The table lists the effective hole mass and band gap of 11 crystals of three elements, calculated with RPBE in GPAW. All structures were first relaxed with PBE, a method other than the one used here.

| crystal | structure | hole mass (mₑ) | band gap (eV) |
|---|---|---|---|
| AlInAs2 | R3m | 0.10 | 0.507 |
| Si4Ge5Sn | Imm2 | 0.11 | 0.350 |
| Al3AsP2 | Pmn2_1 | 0.41 | 1.385 |
| Sc2AlN3 | Immm | 0.42 | 0.583 |
| PbZrO3 | Amm2 | 0.63 | 2.750 |
| BiSbSe3 | Cc | 0.71 | 0.742 |
| LiInS2 | R3m | 0.85 | 0.796 |
| GaSbSe3 | Cc | 1.23 | 1.169 |
| YTaO4 | P-4m2 | 1.41 | 2.428 |
| Ti3CO8 | P3m1 | 1.81 | 2.730 |
| Mg3ZnO4 | Imm2 | 2.01 | 2.560 |

Mg3ZnO4 shows the largest effective hole mass, 2.01 mₑ. At the other end, AlInAs2 has the smallest effective hole mass, 0.10 mₑ. There is a tendency for the effective hole mass to be larger where the band gap is larger. The tendency does not hold for Al3AsP2 and BiSbSe3. Although Al3AsP2 has a larger band gap, 1.385 eV compared with 0.742 eV, its effective hole mass of 0.41 mₑ is smaller than the 0.71 mₑ of BiSbSe3. For the 4 crystals that contain oxygen, the mean effective hole mass is 1.46 mₑ. The remaining crystals average 0.55 mₑ. A similar band gap does not guarantee a similar effective hole mass. PbZrO3 and Ti3CO8 have a band gap of 2.750 eV and 2.730 eV but an effective hole mass of 0.63 mₑ and 1.81 mₑ.